All values of density of states near the Fermi level and distance to the site's neighbours in the table refer to 8 point defects in crystals that contain magnesium and were computed with GPAW 26.7.0 at the PBEsol level.

```
crystal   crystal structure                      defect  DOS within 0.4 eV of the Fermi level (states/eV per atom)  mean distance to neighbours (Å)
YMg2               P6_3/mmc                      25% Sr                                                        1.0                             3.63
Mg                      hcp                    6.25% Ag                                                        0.4                             3.07
Mg6SnAs                Amm2                    16.7% Ag                                                        0.3                             3.07
MgScGe2                Amm2                    14.3% Na                                                        0.4                             2.95
MgSc2Ga2             P4/mbm                      25% Cd                                                        0.8                             2.91
MgAg                   R-3m                      25% Zn                                                        0.3                             2.90
MgGaAu                P-62m                    16.7% In                                                        0.3                             2.86
MgSe2              P6_3/mmc  Br-doped, cell of 24 atoms                                                        0.2                             2.71
```

- A higher density of states near the Fermi level is mostly found in crystals whose distance to the site's neighbours is also larger.
- Not all pairs follow the trend. For Mg6SnAs with 16.7% Ag, the distance to the site's neighbours is larger than for MgSc2Ga2 with 25% Cd (3.07 Å against 2.91 Å), while the density of states near the Fermi level of Mg6SnAs with 16.7% Ag (0.3 states/eV per atom) is lower than that of MgSc2Ga2 with 25% Cd (0.8 states/eV per atom).
- MgSc2Ga2 with 25% Cd and MgAg with 25% Zn are almost equal in distance to the site's neighbours, at 2.91 Å and 2.90 Å, but their densities of states near the Fermi level of 0.8 states/eV per atom and 0.3 states/eV per atom are clearly distinct.
- The density of states near the Fermi level is highest for YMg2 with 25% Sr (1.0 states/eV per atom) and lowest for Br-doped MgSe2 (0.2 states/eV per atom).